# Maximum atomic spin moment and density of states near the Fermi level of point defects in crystals that contain cobalt

The table lists maximum atomic spin moment and density of states near the Fermi level for 10 point defects in crystals that contain cobalt. All values were calculated with r2SCAN in VASP 6.6.1. Structure relaxation used a different method: PBEsol.

| crystal | crystal structure | defect | max. spin moment of an atom (μB) | DOS within 0.4 eV of the Fermi level (states/eV per atom) |
|---|---|---|---|---|
| TaCo2 | P6_3/mmc | 12.5% Fe | 2.33 | 1.21 |
| Co3Cu3Pt2 | P4mm | 25% Ir | 2.07 | 0.65 |
| CoCu3 | Cmcm | 16.7% Au | 1.95 | 0.56 |
| Co | fcc | Zr-doped, cell of 27 atoms | 1.91 | 0.78 |
| In2CoAu2 | P3m1 | middle pair of Cu dopants, cell of 30 atoms | 1.83 | 0.44 |
| ZrCo2 | cubic Laves | Co-on-Zr antisite, cell of 24 atoms | 1.75 | 0.94 |
| TiCo2Sn | Heusler | 25% Mo | 1.27 | 0.27 |
| AlCoCu2 | P4mm | Au-doped, cell of 32 atoms | 1.00 | 0.52 |
| ScCo2Sn | Heusler | Ta-doped, cell of 32 atoms | 0.96 | 0.43 |
| Al7Co | P-6m2 | Ni-doped, cell of 32 atoms | 0.82 | 0.39 |

At the top of the density of states near the Fermi level range is TaCo2 with 12.5% Fe, with 1.21 states/eV per atom. At the bottom is TiCo2Sn with 25% Mo, with 0.27 states/eV per atom. The trend is positive. A higher density of states near the Fermi level usually comes with a larger maximum atomic spin moment. The trend fails for the Co-on-Zr antisite in ZrCo2 and CoCu3 with 16.7% Au. By density of states near the Fermi level, the Co-on-Zr antisite in ZrCo2 is ahead: 0.94 states/eV per atom against 0.56 states/eV per atom. By maximum atomic spin moment, the result is smaller for the Co-on-Zr antisite in ZrCo2: 1.75 μB against 1.95 μB.